The table below lists the gap between filled and empty levels, defect formation energy and maximum shift of a host atom of 16 point defects in crystals that contain zinc, all calculated with r2SCAN in the unnamed plane-wave code.

```
crystal      crystal structure                                                                       defect  gap between filled and empty levels (eV)  defect formation energy (eV)  max. shift of a host atom (Å)
ScZn3GaO6                  R3m                                   Zn vacancy (site 3 of 3), cell of 32 atoms                                      0.00                         6.282                            0.3
Ba3Nb2ZnO9               P-3m1                          O vacancy (next to 1 Nb and 1 Zn), cell of 29 atoms                                      1.10                         5.864                            0.6
InGaZnO4                   R3m  In interstitial, +0.8% biaxial strain in the (0001) plane, cell of 29 atoms                                      0.00                         5.411                            2.6
Zn4SeS3                  P-43m                                                  S vacancy, cell of 31 atoms                                      2.13                         4.249                            0.3
Zn4TeSe2S                I-42m                                            Ar interstitial, cell of 33 atoms                                      1.34                         3.903                            1.2
ZnSiO3                     R-3                                          Si-on-Zn antisite, cell of 40 atoms                                      1.72                         3.183                            0.2
ZnCdTe2                    R3m                                                 Zn vacancy, cell of 27 atoms                                      0.00                         2.689                            0.3
MgZn6Te2Se5                R3m                                   Zn vacancy (site 2 of 6), cell of 41 atoms                                      0.00                         2.103                            0.2
Zn4SiGeO8                  I-4                                             O interstitial, cell of 43 atoms                                      2.60                         2.055                            0.8
MgZnSe2                   R-3m                                            Se interstitial, cell of 29 atoms                                      1.60                         1.835                            1.1
Zn2Hg3Te4Se                R3m                                            Cu interstitial, cell of 31 atoms                                      0.00                         1.403                            2.1
MgZn2Cd3O6                P3m1                                             O interstitial, cell of 37 atoms                                      0.63                         0.993                            0.6
Mg2Zn4Te5Se               P3m1                            Zn-on-Mg antisite (site 1 of 2), cell of 36 atoms                                      1.31                         0.927                            0.2
ZnN6                        C2                                    N vacancy (site 6 of 8), cell of 41 atoms                                      1.28                         0.601                            1.1
Zn2Cd3Te3S2                R3m                            S-on-Te antisite (next to 4 Cd), cell of 30 atoms                                      0.62                        −0.868                            0.5
Mg3Zn5O8                    Cm                            Mg-on-Zn antisite (site 1 of 4), cell of 32 atoms                                      2.27                        −2.454                            0.0
```

No clear connection between the gap between filled and empty levels and the defect formation energy emerges from these data.

Here the defects carry no charge, and their energies assume that atoms are exchanged with the pure elements.